This table lists 12 crystals of three elements with their Debye temperature and density. All values were calculated with PBEsol in Quantum ESPRESSO.

| crystal | structure | elastic Debye temperature (K) | density (g/cm³) |
|---|---|---|---|
| CdHgS2 | Cm | 185.5 | 6.23 |
| RbLaSe2 | R-3m | 209.5 | 4.81 |
| Li4IBr3 | Pm-3m | 253.3 | 3.82 |
| Al4Sb3As | P3m1 | 295.2 | 4.13 |
| Ba3CdO4 | Pm-3m | 301.2 | 6.35 |
| BaSrF4 | P4/mmm | 318.4 | 4.71 |
| KNaF2 | P4/mmm | 382.4 | 2.59 |
| ScNiSb | half-Heusler | 410.3 | 6.83 |
| CuPtMo6 | Pm-3 | 421.9 | 11.73 |
| KLiF2 | P4/mmm | 426.5 | 2.35 |
| Sc2AlN3 | Cmc2_1 | 642.4 | 3.64 |
| ZnAl2O4 | spinel | 743.3 | 4.59 |

Knowing the Debye temperature of a crystal here says little about its density. The highest Debye temperature in the table belongs to ZnAl2O4, at 743.3 K, and the lowest to CdHgS2, at 185.5 K. Of the entries, 3 contain aluminium. Their mean Debye temperature is 560.3 K, while the remaining crystals average 323.2 K. A close match in Debye temperature does not mean a close match in density. CuPtMo6 has 421.9 K and KLiF2 426.5 K, yet the density is 11.73 g/cm³ for the one and 2.35 g/cm³ for the other.